Computed band gap and formation energy for crystals of space group C2 that contain chlorine

We calculated the band gap and formation energy of 9 crystals of space group C2 that contain chlorine. The calculations used PBE+D3(BJ) and were run in GPAW. The mean atomic mass comes from the formula, not from the calculations.

```
crystal      mean atomic mass (u)  band gap (eV)  formation energy (eV/atom)
NiIrCl6                      58.0            0.0                      -0.642
NiOsCl6                      57.7            0.0                      -0.615
TaNbCl8                      55.7            1.0                      -1.427
Nb2BiSbCl16                  54.2            1.5                      -1.235
NiRhCl6                      46.8            0.0                      -0.677
TiCdCl6                      46.6            1.9                      -1.469
NiRuCl6                      46.6            0.0                      -0.680
Ti3Br5ClF6                   46.2            0.6                      -2.339
AlGaCl6                      38.7            3.6                      -1.443
```

The formation energy and the band gap tend to move in opposite directions. A higher formation energy usually comes with a smaller band gap. Compare Nb2BiSbCl16 with Ti3Br5ClF6. The formation energy is -1.235 eV/atom for Nb2BiSbCl16 and -2.339 eV/atom for Ti3Br5ClF6. The band gap is 1.5 eV for Nb2BiSbCl16 and 0.6 eV for Ti3Br5ClF6, so it is larger for the crystal with the higher formation energy. Of the crystals in the table, 4 contain nickel. They average 0.0 eV in band gap. The remaining crystals average 1.7 eV. TiCdCl6 and AlGaCl6 are close in formation energy, at -1.469 eV/atom and -1.443 eV/atom. In band gap they are far apart, at 1.9 eV and 3.6 eV.